## Properties of crystals of four elements: effective hole mass, effective electron mass and band gap

The following entries cover 17 crystals of four elements. Their effective hole mass, effective electron mass and band gap are calculated values, obtained with mBJ in VASP 6.6.1. Before these calculations, the structures were relaxed with r2SCAN. The mean atomic mass requires no calculation beyond the formula itself.

```
crystal,hole mass (mₑ),electron mass (mₑ),mean atomic mass (u),band gap (eV)
Zn2AlAgTe4 (I-42m),0.5,0.17,97,2.09
NbPb2BiO6 (Amm2),0.7,0.76,81,2.48
Zn2CdHg2S5 (Imm2),0.6,0.23,80,1.86
ZrHfPb2O6 (Fm-3m),0.6,0.34,78,3.57
CsHgAs3O6 (R3),1.0,1.28,59,2.74
SrZr2PbO6 (Amm2),1.8,0.82,57,4.49
MgZnCd2S4 (P3m1),0.7,0.30,55,2.97
Al4Ga2As3P3 (Pm),0.3,0.40,47,2.03
MgZn3Cd2O6 (Cm),1.1,0.35,45,2.24
Sc2In2BN5 (R3m),0.8,0.49,40,1.86
ZrSiGe2O6 (Pmm2),0.7,0.45,36,2.70
YScAlN3 (P3m1),0.5,0.39,34,1.26
ZrHfAl4O10 (Amm2),1.4,4.55,34,5.85
Zn6Al3GaO12 (Cm),1.8,0.39,33,3.15
Ca2ZrTiO6 (Fm-3m),1.5,0.75,32,3.53
ZrSi2GeO8 (P-1),1.9,0.78,29,4.16
KNaH2S2 (Pm),1.6,0.68,21,5.41
```

On the whole, the effective hole mass is larger where the band gap is larger. The tendency does not hold for ZrHfPb2O6 and MgZn3Cd2O6. With a band gap of 3.57 eV, ZrHfPb2O6 exceeds MgZn3Cd2O6 (2.24 eV), while its effective hole mass of 0.6 mₑ is smaller than the 1.1 mₑ of MgZn3Cd2O6. Another exception concerns ZrHfAl4O10 and Zn6Al3GaO12. Of the two, ZrHfAl4O10 has the larger band gap, 5.85 eV as opposed to 3.15 eV, whereas its effective hole mass is smaller: 1.4 mₑ for ZrHfAl4O10 and 1.8 mₑ for Zn6Al3GaO12. Although the band gap of ZrHfPb2O6 (3.57 eV) is close to that of Ca2ZrTiO6 (3.53 eV), the effective hole mass is 0.6 mₑ for the one and 1.5 mₑ for the other. Of the crystals listed, ZrSi2GeO8 has the largest effective hole mass, at 1.9 mₑ, and Al4Ga2As3P3 the smallest, at 0.3 mₑ.